I calculated the volume per atom and formation energy of 13 crystals of space group P4mm that contain ruthenium with r2SCAN in GPAW and list the results in the table below. The mean atomic mass in the table is not a result of the calculations but follows directly from each formula.

```
crystal,volume per atom (Å³),mean atomic mass (u),formation energy (eV/atom)
TaNb2Ru2W,16.2,125.46,-0.250
Ru4BiP,16.0,107.37,0.187
Ti3TaNb4Ru8,15.3,94.05,-0.486
TiTaCuRu,14.8,98.36,-0.283
TaAlRhRu,14.6,102.98,-0.718
TiTaCoRu,14.6,97.20,-0.471
TiIr3Ru3Mo,14.3,127.96,-0.347
TiAlRhRu,14.0,69.71,-0.985
TaAlNiRu,14.0,91.92,-0.474
NbAlNiRu,14.0,69.91,-0.438
Al7NiPt2Ru4,13.4,74.43,-0.837
TiAlNiRu,13.3,58.65,-0.708
TiTaCo3Ru3,12.9,88.60,-0.117
```

As a rule, though not without exceptions, the crystals with a higher mean atomic mass are also those whose volume per atom is larger. Compare TiIr3Ru3Mo and Ti3TaNb4Ru8. The mean atomic mass of TiIr3Ru3Mo is higher (127.96 u against 94.05 u), but its volume per atom is smaller (14.3 Å³ against 15.3 Å³), contrary to the tendency. I find a mean volume per atom of 13.7 Å³ for the 4 crystals that contain nickel, and of 14.7 Å³ for all others. TaNb2Ru2W shows the largest volume per atom in the table, 16.2 Å³, while TiTaCo3Ru3 shows the smallest, 12.9 Å³.